### Survey of elastic constant C44 and density across crystals that contain molybdenum

The table lists 9 crystals that contain molybdenum with their elastic constant C44 and density. All values were calculated with PET-OMat-S in UPET.

```
crystal	C44 (GPa)	density (g/cm³)
AlCo2Mo (Heusler)	109.28	7.8
HfMo2SiO8 (I-4)	31.94	7.0
PtMo3 (Pm-3n)	57.53	12.8
ZrHfMo4N6 (P3m1)	223.59	9.5
W5Mo2N7 (P-6m2)	89.29	13.9
CoMo2 (I4/mcm)	106.30	9.9
Co4Mo4SiGe3 (P-43m)	62.45	8.1
TiMoCN (P3m1)	121.10	6.8
WMoSi2C4 (P3m1)	37.98	6.8
```

We may divide the table into two groups. The 3 crystals that contain silicon have a mean density of 7.3 g/cm³. The others have one of 10.1 g/cm³. In this table, the density and the elastic constant C44 show no clear relation.

Calculations of this kind do not show whether all of these crystals can be made. Some of them exist only on paper.